### Effective electron mass and effective hole mass of crystals of space group P6_3mc

For 6 crystals of space group P6_3mc, the effective electron mass and effective hole mass were calculated with PBEsol using Quantum ESPRESSO, and the results are collected in the table below.

| crystal | electron mass (mₑ) | hole mass (mₑ) |
|---|---|---|
| NbInC2 | 0.48 | 0.650 |
| CdPbSe2 | 0.26 | 0.948 |
| SrNiO3 | 1.55 | 3.741 |
| MgS | 0.25 | 0.742 |
| CdS | 0.11 | 0.297 |
| Al2BN3 | 0.50 | 0.788 |

Crystals with a larger effective electron mass tend to have a larger effective hole mass as well, although the trend is not perfect. NbInC2 and CdPbSe2 go against this tendency. The effective electron mass is larger for NbInC2 (0.48 mₑ) than for CdPbSe2 (0.26 mₑ), whereas the effective hole mass of NbInC2, 0.650 mₑ, is smaller than that of CdPbSe2, 0.948 mₑ.